### Computed defect formation energy and maximum gap near the Fermi level of hafnium vacancies in crystals that contain oxygen

Calculated values of the defect formation energy and maximum gap near the Fermi level are reported for 9 hafnium vacancies in crystals that contain oxygen. All calculations were performed with VASP at the r2SCAN level.

| crystal | crystal structure | defect | defect formation energy (eV) | max. gap near the Fermi level (eV) |
|---|---|---|---|---|
| Hf2SiGeO8 | I-4 | Hf vacancy (site 2 of 2), cell of 23 atoms | 19.6 | 5.3 |
| HfSiO4 | I4_1/amd | Hf vacancy, cell of 35 atoms | 19.6 | 4.3 |
| HfO2 | Pca2_1 | Hf vacancy, cell of 23 atoms | 17.1 | 3.6 |
| BaSrHf2O6 | Cmmm | Hf vacancy, cell of 29 atoms | 18.0 | 3.5 |
| ZrHf3O8 | I-42m | Hf vacancy (site 1 of 2), cell of 23 atoms | 17.1 | 3.2 |
| ZrHfO4 | I4_1/a | Hf vacancy, cell of 23 atoms | 17.3 | 3.2 |
| ScHfTaO6 | P4_2nm | Hf vacancy, cell of 35 atoms | 18.0 | 2.9 |
| HfNb2O6 | P4_2/mnm | Hf vacancy, cell of 35 atoms | 4.7 | 2.2 |
| HfTiO4 | P2_1 | Hf vacancy, cell of 23 atoms | 16.1 | 1.7 |

As a general tendency, crystals whose defect formation energy is higher also have a larger maximum gap near the Fermi level. An exception is provided by the Hf vacancy in ScHfTaO6 and the Hf vacancy in HfO2: the Hf vacancy in ScHfTaO6 has the higher defect formation energy (18.0 eV against 17.1 eV), yet its maximum gap near the Fermi level is smaller (2.9 eV against 3.6 eV). Neutral defects are considered, with energies referenced to the pure elements as the source and sink of atoms.